Crystals that contain sulfur: band gap, effective hole mass and effective electron mass

The band gap, effective hole mass and effective electron mass in the following table were computed in GPAW with TASK, for 9 crystals that contain sulfur. Before these calculations, the structures had been relaxed with r2SCAN+D3(BJ). The mean atomic mass in the table is not a result of the calculations. It follows directly from the formula.

<table>
<tr><th>crystal</th><th>band gap (eV)</th><th>mean atomic mass (u)</th><th>hole mass (mₑ)</th><th>electron mass (mₑ)</th></tr>
<tr><td>Pt3SnS8 (P-3m1)</td><td>1.24</td><td>80.04</td><td>1.02</td><td>0.50</td></tr>
<tr><td>SiGeS4 (I4_1/a)</td><td>1.95</td><td>38.16</td><td>0.96</td><td>0.48</td></tr>
<tr><td>HgS (P3_221)</td><td>2.23</td><td>116.33</td><td>1.27</td><td>0.46</td></tr>
<tr><td>PtS2 (CdI2 type)</td><td>0.93</td><td>86.40</td><td>1.23</td><td>0.34</td></tr>
<tr><td>GeSnSe3S (P3m1)</td><td>0.72</td><td>76.72</td><td>0.47</td><td>0.40</td></tr>
<tr><td>WMo3Se2S6 (Cm)</td><td>1.05</td><td>68.50</td><td>0.71</td><td>0.67</td></tr>
<tr><td>PtSn3S8 (P-3m1)</td><td>1.84</td><td>67.31</td><td>0.74</td><td>1.36</td></tr>
<tr><td>PtSnS4 (P2/m)</td><td>1.44</td><td>73.67</td><td>0.90</td><td>0.57</td></tr>
<tr><td>Sb4Te4SeS (P2/m)</td><td>0.59</td><td>110.85</td><td>0.12</td><td>0.12</td></tr>
</table>

There is a general tendency for the effective electron mass to fall as the mean atomic mass rises, though not in every case. Compare HgS and PtS2: the mean atomic mass is higher for HgS (116.33 u, against 86.40 u), but the effective electron mass is larger (0.46 mₑ, against 0.34 mₑ). Of all the crystals here, PtSn3S8 has the largest effective electron mass (1.36 mₑ), while Sb4Te4SeS has the smallest (0.12 mₑ).

Whether every one of these crystals can be made is not something these calculations can tell us, and a few exist only on paper.